Computed values of density of states near the Fermi level, change in volume per atom and distance to the site's neighbours for point defects in crystals that contain palladium

The table lists the density of states near the Fermi level, change in volume per atom and distance to the site's neighbours of 9 point defects in crystals that contain palladium, as calculated with PBEsol in the unnamed plane-wave code.

| crystal | crystal structure | defect | DOS within 0.4 eV of the Fermi level (states/eV per atom) | change in volume (%) | mean distance to neighbours (Å) |
|---|---|---|---|---|---|
| In3Pd2 | P-3m1 | Ag-doped, cell of 30 atoms | 0.27 | 0.8 | 2.91 |
| V3Pd | Pm-3n | Mo-doped, cell of 32 atoms | 1.33 | 0.6 | 2.78 |
| La3Pd3As4 | I-43d | 16.7% Zn | 0.64 | 0.0 | 2.78 |
| MnInPd2Rh2 | Pm | 25% Au | 0.85 | 1.5 | 2.77 |
| Pd2PtIrSi4 | Pm | 25% Cd | 0.26 | 3.4 | 2.75 |
| NiPd | C2/m | 12.5% Ag | 1.40 | 3.1 | 2.66 |
| Pd2SiGe | Pmc2_1 | Al-doped, cell of 32 atoms | 0.26 | 0.2 | 2.65 |
| SrPdAs | P6_3/mmc | Cd-doped, cell of 24 atoms | 0.49 | 1.4 | 2.56 |
| Ni5Pd | C2/m | Co-doped, cell of 36 atoms | 1.46 | 0.0 | 2.52 |

There is no clear tendency linking the density of states near the Fermi level to the change in volume per atom here.